Volume per atom and elastic constant C44 of crystals that contain yttrium

The table below lists volume per atom and elastic constant C44 for 8 crystals that contain yttrium, all calculated with SevenNet-l3i5 in SevenNet 0.13.0.

<table>
<tr><th>crystal</th><th>structure</th><th>volume per atom (Å³)</th><th>C44 (GPa)</th></tr>
<tr><td>LaY2TiO6</td><td>P3m1</td><td>13.51</td><td>63.09</td></tr>
<tr><td>ErYAg6</td><td>R-3m</td><td>20.83</td><td>5.45</td></tr>
<tr><td>Y2Sc3InN6</td><td>P3m1</td><td>12.87</td><td>97.36</td></tr>
<tr><td>Ce2LuYO6</td><td>P3m1</td><td>14.45</td><td>63.09</td></tr>
<tr><td>Y2Sc3AlN6</td><td>P3m1</td><td>12.10</td><td>111.56</td></tr>
<tr><td>Y2ScAlO6</td><td>R3</td><td>12.44</td><td>70.44</td></tr>
<tr><td>Y2Sc3GaN6</td><td>P3m1</td><td>12.32</td><td>98.35</td></tr>
<tr><td>YAs</td><td>rock salt</td><td>24.88</td><td>28.68</td></tr>
</table>

In most cases the crystal with the higher elastic constant C44 has the smaller volume per atom. Not every pair follows it. For Y2Sc3InN6 the elastic constant C44 is 97.36 GPa and for Y2ScAlO6 it is 70.44 GPa, but the volume per atom of Y2Sc3InN6 (12.87 Å³) is larger than that of Y2ScAlO6 (12.44 Å³).